# Computed defect formation energy and outward shift of the neighbours for gold vacancies

For 11 gold vacancies, we calculated the defect formation energy and outward shift of the neighbours with PET-OMat-S, using UPET, and the results are collected in the table below.

| crystal | crystal structure | defect | defect formation energy (eV) | mean outward shift of neighbours (Å) |
|---|---|---|---|---|
| MnAlAu2 | Heusler | Au vacancy, cell of 31 atoms | 0.89 | -0.041 |
| Cu2Au | CdI2 type | Au vacancy, cell of 26 atoms | 0.61 | -0.057 |
| Au5Sb | R32 | Au vacancy (next to 10 Au and 2 Sb), cell of 23 atoms | 0.23 | -0.060 |
| CuAu7 | Fm-3m | Au vacancy (next to 12 Au), cell of 31 atoms | 0.17 | -0.062 |
| Cu2AuSn3 | P6_3/mmc | Au vacancy, cell of 35 atoms | 1.15 | -0.071 |
| Cu3Au | Cu3Au type | Au vacancy, cell of 31 atoms | 1.56 | -0.077 |
| AuSn | NiAs type | Au vacancy, cell of 31 atoms | 0.36 | -0.107 |
| InAgAu3 | P3m1 | Au vacancy (next to 2 Ag, 6 Au and 3 In), cell of 29 atoms | 0.64 | -0.159 |
| CoAuSi2 | Pmn2_1 | Au vacancy, cell of 31 atoms | 0.13 | -0.191 |
| AuSb2 | Pa-3 | Au vacancy, cell of 23 atoms | 1.17 | -0.191 |
| LaAu2 | Imma | Au vacancy, cell of 23 atoms | -0.03 | -0.207 |

The defect formation energy ranges from -0.03 eV for the Au vacancy in LaAu2 up to 1.56 eV for the Au vacancy in Cu3Au. Across these crystals, knowing the defect formation energy says little about the outward shift of the neighbours. Energies of the neutral defects are given relative to the pure elements, with which atoms are exchanged.